Computed ionisation energy and band gap for films that contain sulfur

All ionisation energy and band gap values for the 8 films that contain sulfur below were calculated in SIESTA 5.4.2 at the LDA level. The crystal structures used here had been relaxed beforehand with PBEsol.

```
crystal           crystal structure    film  ionisation energy (eV)  band gap (eV)
CdPb2SeS2(10-10)              P-3m1  14.2 Å                     5.0            0.8
Zn3SeS2(11-20)                  R3m   7.7 Å                     6.1            2.7
Li2ScBiS4(010)                 C2/m   3.8 Å                     5.7            2.7
Zn4TeSe2S(11-20)               P3m1   6.0 Å                     5.9            2.4
Na2SO4(010)                    Fddd  12.2 Å                     6.5            4.3
Zn2SeS(010)                      Cm   5.8 Å                     6.1            2.8
GeSnSeS(11-20)                  R3m   8.0 Å                     4.9            0.8
Na3LiS4(11-20)                P-6m2   4.3 Å                     3.9            1.6
```

There is a general tendency for the band gap to be larger in crystals whose ionisation energy is higher. CdPb2SeS2(10-10) and Na3LiS4(11-20) go against this: CdPb2SeS2(10-10) has the higher ionisation energy of the two (5.0 eV against 3.9 eV), yet its band gap is smaller (0.8 eV against 1.6 eV).